For 13 crystals that contain cadmium I computed the band gaps with GLLB-SC in GPAW 26.7.0. The table gives the results. The crystal structures had been relaxed with PBEsol before these calculations. Only the mean atomic mass is not a calculated quantity here, since it follows from the formula. Some of these crystals exist only on paper, and calculations like these do not tell whether all of them can be made.

```
crystal	band gap (eV)	mean atomic mass (u)
CaCdF4 (R-3m)	8.07	38
Na2CdCl4 (Pbam)	6.50	43
CdF2 (P3_121)	5.34	50
Ba2CdWO6 (Fm-3m)	5.18	67
ZnCdH2F2 (Cmmm)	2.34	36
CaCdAsI (Pmm2)	2.33	89
MgCd2Te3 (I-4m2)	2.27	105
Zn2Cd2Se3S (Fmm2)	1.91	78
Ga2CdSe4 (I-42m)	1.87	81
In2CdSe4 (Aem2)	1.61	94
CdSnSe2 (R3m)	1.39	97
MgZnCd4Te4Se2 (P3m1)	1.26	101
Cd2TeSe (R3m)	0.82	108
```

- Of all entries, CaCdF4 shows the largest band gap, at 8.07 eV, while the smallest band gap belongs to Cd2TeSe, at 0.82 eV.
- Crystals with a larger band gap mostly have a lower mean atomic mass.
- This does not hold for MgCd2Te3 and In2CdSe4. With 2.27 eV against 1.61 eV, MgCd2Te3 has the larger band gap, yet its mean atomic mass is higher: 105 u against 94 u.